Status of the mean nearest-neighbour distance, elastic constant C44 and elastic constant C12 calculations for crystals of space group R-3m

The table below lists the mean nearest-neighbour distance, elastic constant C44 and elastic constant C12 I have calculated so far for 9 crystals of space group R-3m, using MACE-MPA-0 in MACE 0.3.16.

<table>
<tr><th>crystal</th><th>mean nearest-neighbour distance (Å)</th><th>C44 (GPa)</th><th>C12 (GPa)</th></tr>
<tr><td>TiSi5N8</td><td>1.84</td><td>203.9</td><td>143.6</td></tr>
<tr><td>ScGaCu2O4</td><td>1.92</td><td>25.7</td><td>77.2</td></tr>
<tr><td>LiInAg6O4</td><td>2.05</td><td>3.1</td><td>50.0</td></tr>
<tr><td>Ga3AlN4</td><td>2.10</td><td>102.8</td><td>127.7</td></tr>
<tr><td>Y2ScGaN4</td><td>2.30</td><td>82.5</td><td>120.7</td></tr>
<tr><td>Co2NiRuSi4</td><td>2.38</td><td>27.9</td><td>197.9</td></tr>
<tr><td>RbPt2S3</td><td>2.55</td><td>5.7</td><td>25.5</td></tr>
<tr><td>MgSiAs2</td><td>2.60</td><td>42.9</td><td>48.3</td></tr>
<tr><td>CsIBr2</td><td>3.00</td><td>2.6</td><td>10.6</td></tr>
</table>

Of the crystals in the table, Co2NiRuSi4 has the highest elastic constant C12 (197.9 GPa) and CsIBr2 the lowest elastic constant C12 (10.6 GPa). I see a general tendency for a higher elastic constant C44 to go with a higher elastic constant C12. The trend does not hold for Ga3AlN4 and Co2NiRuSi4. Although the elastic constant C44 of Ga3AlN4 is higher (102.8 GPa compared with 27.9 GPa), its elastic constant C12 of 127.7 GPa is lower than the 197.9 GPa of Co2NiRuSi4. I also found MgSiAs2 and ScGaCu2O4 to go against the trend. The elastic constant C44 of MgSiAs2 is higher, at 42.9 GPa compared with 25.7 GPa for ScGaCu2O4, but its elastic constant C12 is lower, at 48.3 GPa against 77.2 GPa. I split the table: the mean elastic constant C12 is 130.7 GPa for the 3 crystals that contain nitrogen and 68.2 GPa for the remaining ones.